**Point defects in crystals that contain iron: maximum atomic spin moment and density of states near the Fermi level**

The table below lists the maximum atomic spin moment and density of states near the Fermi level of 9 point defects in crystals that contain iron, all calculated with r2SCAN in VASP.

```json
[
  {"crystal": "ZrFe2", "crystal structure": "cubic Laves", "defect": "Zr-on-Fe antisite, cell of 24 atoms", "max. spin moment of an atom (μB)": 2.448, "DOS within 0.4 eV of the Fermi level (states/eV per atom)": 0.631},
  {"crystal": "Fe6Si", "crystal structure": "R-3m", "defect": "far pair of Ru dopants, cell of 28 atoms", "max. spin moment of an atom (μB)": 2.704, "DOS within 0.4 eV of the Fermi level (states/eV per atom)": 0.618},
  {"crystal": "Fe", "crystal structure": "bcc", "defect": "far pair of Zn dopants, cell of 16 atoms", "max. spin moment of an atom (μB)": 2.679, "DOS within 0.4 eV of the Fermi level (states/eV per atom)": 0.604},
  {"crystal": "FeNi3", "crystal structure": "Cu3Au type", "defect": "Hf-doped, cell of 32 atoms", "max. spin moment of an atom (μB)": 3.247, "DOS within 0.4 eV of the Fermi level (states/eV per atom)": 0.591},
  {"crystal": "ZrFe4P2", "crystal structure": "P4_2/mnm", "defect": "P vacancy, cell of 27 atoms", "max. spin moment of an atom (μB)": 2.689, "DOS within 0.4 eV of the Fermi level (states/eV per atom)": 0.582},
  {"crystal": "ThAl8Fe4", "crystal structure": "I4/mmm", "defect": "Al vacancy (10-fold site), cell of 25 atoms", "max. spin moment of an atom (μB)": 2.361, "DOS within 0.4 eV of the Fermi level (states/eV per atom)": 0.535},
  {"crystal": "Fe7Pt", "crystal structure": "Im-3m", "defect": "Fe vacancy (next to 8 Fe), cell of 31 atoms", "max. spin moment of an atom (μB)": 3.014, "DOS within 0.4 eV of the Fermi level (states/eV per atom)": 0.518},
  {"crystal": "GaFeCo2", "crystal structure": "Heusler", "defect": "Al-doped, cell of 32 atoms", "max. spin moment of an atom (μB)": 2.927, "DOS within 0.4 eV of the Fermi level (states/eV per atom)": 0.452},
  {"crystal": "FeGe2", "crystal structure": "I4/mcm", "defect": "Sb-doped, cell of 24 atoms", "max. spin moment of an atom (μB)": 2.046, "DOS within 0.4 eV of the Fermi level (states/eV per atom)": 0.417}
]
```

The density of states near the Fermi level ranges from 0.417 states/eV per atom for Sb-doped FeGe2 to 0.631 states/eV per atom for the Zr-on-Fe antisite in ZrFe2. There is no evident connection here between the density of states near the Fermi level and the maximum atomic spin moment.